### Films that contain nickel compared by work function and mean nearest-neighbour distance

Here we give calculated work function and mean nearest-neighbour distance for 14 films that contain nickel. All values come from PBE runs in VASP 6.6.1.

| crystal | crystal structure | film | work function (eV) | mean nearest-neighbour distance (Å) |
|---|---|---|---|---|
| NiIr(110) | P4/mmm | 3.8 Å | 5.31 | 2.497 |
| CoNi(111) | – | 8 Å, Ni at the surface | 4.88 | 2.465 |
| NiSi(100) | Pnma | 5.1 Å | 4.88 | 2.280 |
| NiCuTe2(10-10) | P-3m1 | 14.3 Å | 4.80 | 2.629 |
| Ni2PtSi6(11-20) | P-3m1 | 7.9 Å | 4.70 | 2.364 |
| Ni3Sn(0001) | P6_3/mmc | 10.6 Å | 4.70 | 2.553 |
| Fe3Ni2Pt(100) | Cmmm | 7.3 Å | 4.68 | 2.484 |
| Co3NiCu(010) | Imm2 | 7.1 Å | 4.67 | 2.419 |
| InNiCu(11-20) | P3m1 | 8.7 Å | 4.38 | 2.564 |
| In3Ni2(10-10) | P-3m1 | 11.5 Å | 4.33 | 2.617 |
| AlNiCu(100) | Imm2 | 6.9 Å | 4.33 | 2.472 |
| BaNi2As2(001) | C2/m | 3.9 Å | 4.32 | 2.463 |
| CdNiSb4(001) | P2_1/c | 9.9 Å | 4.13 | 2.642 |
| TiNiSi(001) | P4/nmm | 12.4 Å | 3.46 | 2.449 |

In this set, the mean nearest-neighbour distance is largest for CdNiSb4(001) (2.642 Å) and smallest for NiSi(100) (2.280 Å). Within this set, mean nearest-neighbour distance and work function appear unrelated.